### Table of Poisson's ratio and maximum zone-centre phonon frequency without LO shift for crystals that contain gallium

The values in the following table are Poisson's ratio and maximum zone-centre phonon frequency without LO shift for 8 crystals that contain gallium, all computed with PET-MAD-S 1.6 in UPET.

| crystal | structure | Poisson's ratio | max. phonon at Γ, no LO shift (cm⁻¹) |
|---|---|---|---|
| GaBiN2 | R-3m | 0.3732 | 535.3 |
| AlGaSbN | Pmm2 | 0.3055 | 735.7 |
| Al3GaB2N6 | P3m1 | 0.3019 | 1190.0 |
| Ga2In3N5 | C2/m | 0.2918 | 598.4 |
| GaIn2Sb2As | P3m1 | 0.2777 | 241.9 |
| AlGa3InAs5 | Imm2 | 0.2549 | 375.5 |
| Al5Ga2As5P2 | R3m | 0.2513 | 448.1 |
| Al2GaBN4 | I-42m | 0.2250 | 797.2 |

GaBiN2 has the highest Poisson's ratio here, at 0.3732, and Al2GaBN4 the lowest, at 0.2250. In this table I see no clear relation between Poisson's ratio and maximum zone-centre phonon frequency without LO shift. Averaged over the 5 crystals that contain aluminium, the Poisson's ratio is 0.2677. For the rest it is 0.3142. The Poisson's ratio hardly separates AlGaSbN (0.3055) from Al3GaB2N6 (0.3019), while the maximum zone-centre phonon frequency without LO shift does: 735.7 cm⁻¹ compared with 1190.0 cm⁻¹.